## Results for crystals that contain germanium: band gaps

For 10 crystals that contain germanium, we calculated the band gaps with PBE, using GPAW 26.7.0 with local orbitals. The results are collected in the following table. The structures used here come from an earlier relaxation with PBEsol. The column with the mean atomic mass needs no calculation, since the formula alone determines it.

\begin{tabular}{lrrr}
\hline
crystal & structure & mean atomic mass (u) & band gap (eV) \\
\hline
HfSi2GeO8 & I-4m2 & 36.27 & 1.41 \\
Si2GeN4 & P2\_1/m & 26.40 & 3.68 \\
TiGeO4 & Cmmm & 30.75 & 1.14 \\
SiGeO4 & Cmmm & 27.45 & 2.85 \\
SnGeSiC & P3m1 & 57.86 & 0.00 \\
Si6GeSn & Pm & 44.98 & 0.30 \\
Ge3N4 & P6\_3/m & 39.13 & 2.14 \\
Si2GeC & P3m1 & 35.20 & 0.00 \\
PtGe2 & Pnnm & 113.45 & 0.00 \\
Pt2Ge & P-62m & 154.26 & 0.00 \\
\hline
\end{tabular}

Crystals with a larger band gap mostly have a lower mean atomic mass. Si6GeSn and Si2GeC go against this tendency. With a band gap of 0.30 eV, Si6GeSn is above Si2GeC (0.00 eV), while the mean atomic mass of Si6GeSn, 44.98 u, is higher than that of Si2GeC, 35.20 u. The tendency also breaks down for Ge3N4 and TiGeO4. Although Ge3N4 has a larger band gap than TiGeO4, 2.14 eV versus 1.14 eV, its mean atomic mass of 39.13 u is higher than the 30.75 u of TiGeO4.